Crystals that contain chromium: net spin moment per atom and density of states near the Fermi level

The table lists net spin moment per atom and density of states near the Fermi level for 9 crystals that contain chromium. All values were calculated at the AM05 level with SIESTA. Structure relaxation was done separately, with PBE.

| crystal | structure | net moment per atom (μB) | DOS within 0.2 eV of the Fermi level (states/eV per atom) |
|---|---|---|---|
| NbCrMo2N4 | P2/m | 0.0 | 0.55 |
| NaCrN2 | I-42d | 0.2 | 0.49 |
| CrMoCN | R3m | 0.3 | 0.41 |
| VCrCN | R3m | 0.4 | 0.73 |
| CrBiPO | P4/nmm | 0.5 | 0.38 |
| LaCrPO | P4/nmm | 0.6 | 0.33 |
| CrTeC | Pmn2_1 | 0.7 | 0.36 |
| ZrCr4N5 | R-3m | 1.0 | 0.76 |
| CrFeTe2 | Imm2 | 1.6 | 0.85 |

Sorting by net spin moment per atom does not bring any clear order into the density of states near the Fermi level. Of all entries, CrFeTe2 has the highest density of states near the Fermi level, 0.85 states/eV per atom. LaCrPO has the lowest one, 0.33 states/eV per atom.